We consider 6 crystals of space group Cm that contain platinum. Their formation energy and density of states near the Fermi level were calculated at the PBEsol level with GPAW 26.7.0 and are listed in the table.

| crystal | formation energy (eV/atom) | DOS within 0.2 eV of the Fermi level (states/eV per atom) |
|---|---|---|
| Co2CuPt | 0.03 | 1.12 |
| ZrPt2GeN4 | 0.32 | 0.48 |
| Al5CoPt | -0.36 | 0.41 |
| Pt2SiGe3 | -0.09 | 0.35 |
| Pt2TeSe2S | -0.39 | 0.27 |
| Pt2Se3S | -0.40 | 0.21 |

The highest formation energy in the table belongs to ZrPt2GeN4 (0.32 eV/atom), and the lowest to Pt2Se3S (-0.40 eV/atom). In general, the formation energy is higher where the density of states near the Fermi level is higher, with some exceptions. Compared with ZrPt2GeN4, Co2CuPt has a higher density of states near the Fermi level (1.12 states/eV per atom versus 0.48 states/eV per atom) but a formation energy that is lower (0.03 eV/atom versus 0.32 eV/atom), contrary to the general tendency.